## Films with (001) faces that contain oxygen: band gap, mean nearest-neighbour distance and electron affinity

The table lists the band gap, mean nearest-neighbour distance and electron affinity of 15 films with (001) faces that contain oxygen. The values were calculated with r2SCAN in the unnamed plane-wave code.

| crystal | crystal structure | film | band gap (eV) | mean nearest-neighbour distance (Å) | electron affinity (eV) |
|---|---|---|---|---|---|
| CO2(001) | P4_12_12 | 4.2 Å | 5.9 | 1.29 | 3.47 |
| SiO2(001) | rutile | 5.3 Å | 5.1 | 1.67 | 3.11 |
| GeO2(001) | P4_12_12 | 10.8 Å | 2.8 | 1.72 | 5.52 |
| Ag2SO3(001) | P2_1/c | 4.7 Å | 2.7 | 1.74 | 3.34 |
| Ge2SnO6(001) | C2/c | 5.3 Å | 1.8 | 1.78 | 5.51 |
| ZnMoO4(001) | P2/c | 7.3 Å | 2.7 | 1.82 | 5.23 |
| CuWO4(001) | P2/c | 10.0 Å | 0.9 | 1.83 | 6.77 |
| ThGeO4(001) | I4_1/a | 8.6 Å | 4.5 | 1.86 | 2.52 |
| NaIO4(001) | I4_1/a | 11.4 Å | 2.8 | 1.89 | 5.86 |
| MoPbO4(001) | I4_1/a | 9.0 Å | 2.8 | 1.90 | 4.35 |
| TiO2(001) | I4_1/amd | 14.3 Å | 1.8 | 1.93 | 4.68 |
| TaInO4(001) | P2/c | 10.4 Å | 3.3 | 1.94 | 3.69 |
| ZrHfO4(001) | P-42_1m | 6.4 Å | 4.6 | 1.95 | 2.02 |
| HfO2(001) | rutile | 8.0 Å | 3.8 | 2.00 | 1.67 |
| CdO(001) | P4_2/mnm | 3.6 Å | 1.6 | 2.05 | 4.55 |

Crystals with a larger band gap mostly have a smaller electron affinity. The tendency does not hold for NaIO4(001) and CdO(001). The band gap of NaIO4(001) is larger: 2.8 eV against 1.6 eV. But its electron affinity is larger: 5.86 eV against 4.55 eV. CO2(001) has the largest band gap in the table (5.9 eV). The smallest belongs to CuWO4(001) (0.9 eV).